Calculations with LDA in CP2K provided the minimum direct gap, ionisation energy and electron affinity for the 11 films with (001) faces in the following table. Geometries come from an earlier relaxation with PBEsol.

```
crystal,crystal structure,film,minimum direct gap (eV),ionisation energy (eV),electron affinity (eV)
PbSO3(001),Pnma,13.5 Å,3.351,6.27,2.995
RbCl(001),rock salt,16.3 Å,4.531,6.22,1.688
PbGeO3(001),C2/m,6.7 Å,1.913,6.09,4.325
NaScSi2O6(001),C2/c,10.3 Å,2.146,5.92,3.776
Ga2AsP(001),C2/m,6.7 Å,0.604,5.07,4.517
Ge(001),P4_32_12,"7.0 Å, H-capped",1.620,4.85,3.317
CaMgO4(001),P2_1/c,10.3 Å,3.120,4.78,1.732
Mg2ZnO3(001),I4/mmm,12.7 Å,3.141,4.66,2.602
SnTe2(001),Pa-3,14.9 Å,0.483,4.48,4.260
ScInN2(001),I4_1/amd,9.1 Å,0.764,4.19,4.015
Sc2GaN3(001),I4/mmm,6.6 Å,0.853,3.82,2.968
```

At 4.517 eV, the electron affinity of Ga2AsP(001) is the largest in the table, while RbCl(001) has the smallest, 1.688 eV. Crystals with a larger electron affinity mostly have a smaller minimum direct gap. Compared with Sc2GaN3(001), NaScSi2O6(001) has the larger electron affinity (3.776 eV against 2.968 eV), but its minimum direct gap, 2.146 eV, is larger than the 0.853 eV of Sc2GaN3(001). An exception of the same kind is PbSO3(001) compared with CaMgO4(001). Here PbSO3(001) has the larger electron affinity (2.995 eV against 1.732 eV for CaMgO4(001)), and its minimum direct gap is nevertheless larger (3.351 eV against 3.120 eV). PbSO3(001) and Sc2GaN3(001) have nearly the same electron affinity (2.995 eV and 2.968 eV) but clearly different values of minimum direct gap (3.351 eV and 0.853 eV).